### Table of density and volume per atom for crystals of two elements

The following 19 crystals of two elements are shown with density and volume per atom. The calculations used PET-MAD-S 1.6+D3(BJ) and were run in UPET 0.3.1. The mean atomic mass needs no calculation. The formula alone fixes it.

```
crystal    structure  density (g/cm³)  volume per atom (Å³)  mean atomic mass (u)
GeO2        P4_12_12            4.085                14.177                  34.9
BAs      zinc blende            5.269                13.509                  42.9
ZrO2          Pca2_1            6.048                11.277                  41.1
CdCl2      CdI2 type            4.113                24.669                  61.1
AgI           P6_3mc            6.079                32.063                 117.4
TiBr4           C2/c            4.131                29.541                  73.5
HC             P-3m1            1.764                 6.129                   6.5
ZnI2       CdI2 type            5.604                31.524                 106.4
AgBr     zinc blende            5.229                29.816                  93.9
SiF4            C2/c            2.443                14.150                  20.8
TaP           I4_1md           11.419                15.409                 106.0
Ge2Sn          P-6m2            5.460                26.762                  88.0
BeBr2           Ibam            3.517                26.573                  56.3
HfS3          P2_1/m            5.610                20.325                  68.7
GeSe2          I-42d            4.741                26.920                  76.9
LuF3           P-3c1            8.935                10.777                  58.0
ZnF2          rutile            5.004                11.435                  34.5
CuI           P4/nmm            6.111                25.874                  95.2
HgSe     zinc blende            7.927                29.282                 139.8
```

AgI has the largest volume per atom in the table, 32.063 Å³. HC has the smallest volume per atom, 6.129 Å³. Most pairs of crystals follow one pattern. The one with the higher mean atomic mass also has the larger volume per atom. TaP and TiBr4 go against this. The mean atomic mass of TaP is higher, 106.0 u against 73.5 u. Yet its volume per atom is smaller, 15.409 Å³ against 29.541 Å³. The mean atomic mass of ZnI2 (106.4 u) is close to that of TaP (106.0 u). The volume per atom, though, is 31.524 Å³ for ZnI2 and 15.409 Å³ for TaP. Averaged over the 3 crystals that contain fluorine, the volume per atom is 12.121 Å³. For the others it is 22.741 Å³.